For 6 sheets that contain iodine, we calculated the layer spacing, mean nearest-neighbour distance, minimum direct gap and interlayer binding energy with PBE+D3(BJ), using VASP 6.6.1, and gathered the results in the table.

```
crystal	form	layer spacing (Å)	mean nearest-neighbour distance (Å)	minimum direct gap (eV)	binding energy of the two layers (J/m²)
Hf2IBrN2	turned 180°, I over N	10.0732	2.41	1.9	0.3295
MgI2	parallel, I over Mg	6.8721	2.91	3.9	0.2061
CdI2	parallel, I over Cd	6.8826	3.00	2.4	0.2091
Zn2PI	turned 180°, I over I	7.0368	2.41	0.7	0.3139
CuI	turned 180°, I over a hollow	7.0815	2.59	1.9	0.3219
PbI2	parallel, I over Pb	7.0814	3.24	2.5	0.1863
```

Look down the table and a trend appears: crystals whose mean nearest-neighbour distance is larger usually have a minimum direct gap that is larger. Not every crystal fits. CdI2 has a mean nearest-neighbour distance of 3.00 Å and MgI2 one of 2.91 Å, so the mean nearest-neighbour distance of CdI2 is larger. Yet the minimum direct gap of CdI2 is smaller: 2.4 eV against 3.9 eV. No crystal in the table exceeds the minimum direct gap of MgI2, at 3.9 eV, and none falls below that of Zn2PI, at 0.7 eV.